This table holds calculated minimum direct gap, electron affinity and ionisation energy for 9 films that contain silicon. The method is RPBE, the program GPAW. The structures were relaxed beforehand with PBE.

```
crystal         crystal structure              film  minimum direct gap (eV)  electron affinity (eV)  ionisation energy (eV)
SiO2(010)                      Cc             4.4 Å                      5.9                   1.979                   7.859
SiGeO4(110)                C222_1            15.2 Å                      4.3                   3.606                   7.846
ZrSiO4(001)                I4_1/a             5.3 Å                      3.9                   3.341                   7.218
SiGeN2O(100)                 P2_1             9.7 Å                      3.0                   3.784                   6.631
Si3N4(0001)                P6_3/m             5.9 Å                      2.2                   3.589                   5.816
SiC(10-10)               wurtzite  10.7 Å, H-capped                      3.0                   2.086                   4.883
SiGeSn2(11-20)                R3m   4.3 Å, H-capped                      2.1                   3.000                   4.821
SiSn(0001)                  P-6m2  14.1 Å, H-capped                      0.3                   3.922                   4.263
TiSiC2(11-20)                P3m1             9.7 Å                      1.0                   3.119                   4.069
```

Minimum direct gap and ionisation energy tend to rise together, with a larger minimum direct gap mostly paired with a higher ionisation energy. SiC(10-10) and Si3N4(0001) run against this: SiC(10-10) has the larger minimum direct gap (3.0 eV against 2.2 eV), yet its ionisation energy is lower (4.883 eV against 5.816 eV).

The minimum direct gap is largest for SiO2(010) and smallest for SiSn(0001), at 5.9 eV and 0.3 eV. For the 4 crystals that contain oxygen, the mean minimum direct gap is 4.3 eV. For the rest it is 1.7 eV.